I calculated the defect formation energy and maximum shift of a host atom of 8 nitrogen interstitials in crystals that contain oxygen with MACE-MPA-0, using MACE, and collected the results in the table below.

```
crystal	crystal structure	defect	defect formation energy (eV)	max. shift of a host atom (Å)
Ir3SnO8	P2/m	N interstitial, cell of 25 atoms	3.893	0.84
InGaZnO4	R3m	N interstitial, cell of 29 atoms	3.942	0.65
Hf2N2O	I4/mmm	N interstitial, cell of 26 atoms	1.810	0.41
Li16Nb2N8O	R-3	N interstitial, cell of 28 atoms	1.597	0.66
Hf2CO	R-3m	N interstitial, cell of 29 atoms	-1.369	2.00
Nb2CO	R-3m	N interstitial, cell of 29 atoms	-0.074	0.59
Li3Ti8O16	P-4m2	N interstitial, cell of 28 atoms	3.121	1.08
RhIr3O8	P2/m	N interstitial, cell of 25 atoms	3.818	0.90
```

I could not find a clear link between the defect formation energy and the maximum shift of a host atom in these data. I find the highest defect formation energy for the N interstitial in InGaZnO4 (3.942 eV) and the lowest defect formation energy for the N interstitial in Hf2CO (-1.369 eV).

For the defects, the charge is zero and the reference for exchanged atoms is the pure elements.